The following mean nearest-neighbour distance, formation energy, density and lattice parameter c values were obtained from SevenNet calculations with SevenNet-0. The set comprised 9 crystals of space group I-42d that contain selenium.

| crystal | mean nearest-neighbour distance (Å) | formation energy (eV/atom) | density (g/cm³) | c (Å) |
|---|---|---|---|---|
| MnCdSe2 | 2.59 | -0.53 | 4.9 | 12.1721 |
| InAgSe2 | 2.66 | -0.43 | 5.4 | 12.0378 |
| TlCuSe2 | 2.51 | -0.24 | 6.6 | 12.0336 |
| InCuSe2 | 2.50 | -0.44 | 5.5 | 11.8354 |
| Ga2GeSe | 2.49 | -0.30 | 4.9 | 11.5199 |
| GaAgSe2 | 2.51 | -0.46 | 5.4 | 11.2373 |
| LiGaSe2 | 2.48 | -0.92 | 4.0 | 11.0212 |
| ZnBeSe2 | 2.32 | -0.75 | 4.7 | 10.7868 |
| CuBSe2 | 2.17 | -0.14 | 5.6 | 9.7485 |

The upper end of the mean nearest-neighbour distance range was 2.66 Å, for InAgSe2. The lower end was 2.17 Å, for CuBSe2. Crystals with a larger mean nearest-neighbour distance generally had a larger lattice parameter c as well. The trend did not hold for GaAgSe2 compared with InCuSe2. Although GaAgSe2 had the larger mean nearest-neighbour distance (2.51 Å versus 2.50 Å), its lattice parameter c (11.2373 Å) was smaller than that of InCuSe2 (11.8354 Å).